**Densities across crystals of space group Cm**

Using the unnamed code with r2SCAN+D3(BJ), the densities were calculated for 13 crystals of space group Cm, and the results are collected below. Unlike the other columns, the mean atomic mass is determined by the formula alone.

```
crystal      mean atomic mass (u)  density (g/cm³)
Cu2AuSn3                   113.37             9.55
Bi5SbTe9                   154.34             7.39
TaSnTe2Se2                 118.80             7.28
V2W2Te3S5                   84.39             6.92
HgCdTe2                    142.05             6.79
Ga2In2Sb3As                101.16             5.64
NbO2                        41.63             5.63
Sc2AlInN4                   35.97             5.52
AlGaTe5                    104.96             5.40
GaInAsP                     72.61             5.06
AlInSe2                     74.94             4.72
Si5Ge2C5                    28.81             3.15
AlB5AsN5                    18.83             2.53
```

- A higher mean atomic mass is, for the most part, accompanied by a higher density.
- The tendency does not hold for AlInSe2 compared with Sc2AlInN4. Although the mean atomic mass of AlInSe2 is higher, 74.94 u as opposed to 35.97 u, its density of 4.72 g/cm³ is lower than the 5.52 g/cm³ of Sc2AlInN4.
- In comparison with Sc2AlInN4, the crystal AlInSe2 has heavier atoms yet a lower density. The reason is the volume per atom: 26.4 Å³ for AlInSe2 and 10.8 Å³ for Sc2AlInN4.
- For the 4 crystals that contain aluminium, the density averages 4.54 g/cm³. The remaining crystals average 6.38 g/cm³.

Whether all of these crystals can be made is not addressed by calculations of this type, and some of them are purely hypothetical.